# Calculated volume per atom and formation energy for crystals that contain chlorine

The table lists the volume per atom and formation energy of 12 crystals that contain chlorine, calculated with PBE+U in VASP. Unlike the other columns, the mean atomic mass follows directly from the formula.

| crystal | structure | mean atomic mass (u) | volume per atom (Å³) | formation energy (eV/atom) |
|---|---|---|---|---|
| Rb4EuCl6 | R-3c | 64 | 35.74 | −2.44 |
| Rb3Gd2Cl9 | P-3m1 | 64 | 34.11 | −2.57 |
| Rb2GdAgCl6 | Fm-3m | 65 | 31.65 | −2.20 |
| Eu5Br8Cl2 | P4/n | 98 | 31.60 | −2.54 |
| EuBrCl | Pnma | 89 | 27.92 | −2.66 |
| Eu6BrCl3O4 | Pmn2_1 | 83 | 26.16 | −2.86 |
| EuPtCl4 | Pbcn | 81 | 25.89 | −1.81 |
| Gd2SCl4 | C2/c | 70 | 24.45 | −2.64 |
| Ba6EuCl2F12 | P-6 | 61 | 19.57 | −4.03 |
| La3GdCl4O4 | Pmm2 | 65 | 19.37 | −3.58 |
| LaGd3Cl4O4 | Amm2 | 68 | 18.41 | −3.51 |
| Gd3Si2ClO8 | C2/c | 49 | 13.65 | −3.57 |

Crystals with a larger volume per atom mostly have a higher formation energy as well. Compare Rb3Gd2Cl9 with EuPtCl4: Rb3Gd2Cl9 has the larger volume per atom (34.11 Å³ versus 25.89 Å³) but the lower formation energy (−2.57 eV/atom versus −1.81 eV/atom). The formation energy peaks at −1.81 eV/atom for EuPtCl4 and bottoms out at −4.03 eV/atom for Ba6EuCl2F12. Nearly equal volumes per atom, 26.16 Å³ for Eu6BrCl3O4 and 25.89 Å³ for EuPtCl4, come with formation energies that differ clearly, −2.86 eV/atom and −1.81 eV/atom.